The table below lists the net spin moments per atom of 8 crystals of space group P3m1, calculated with LDA in PySCF. All calculations used structures that had previously been relaxed with PBE+D3(BJ). No calculation is involved in the mean atomic mass, which is fixed by the chemical formula.

| crystal | net moment per atom (μB) | mean atomic mass (u) |
|---|---|---|
| Re2TeSe3 | 0.00 | 122.82 |
| Re2TeSe2S | 0.00 | 115.00 |
| Re4Te3Se5 | 0.00 | 126.87 |
| Re2TeSeS2 | 0.00 | 107.19 |
| NbReW2Se8 | 0.02 | 106.55 |
| ReWSeS3 | 0.08 | 90.87 |
| VSn2Te3Se3 | 0.14 | 100.90 |
| YMoSe3 | 0.19 | 84.35 |

Crystals with a higher mean atomic mass tend to have a smaller net spin moment per atom, although the relation is not strict. The trend does not hold for all pairs. The mean atomic mass of VSn2Te3Se3 is higher than that of ReWSeS3 (100.90 u against 90.87 u), but its net spin moment per atom is larger (0.14 μB against 0.08 μB). Separating out the 5 crystals that contain tellurium gives a mean net spin moment per atom of 0.03 μB for this subset and 0.10 μB for the others.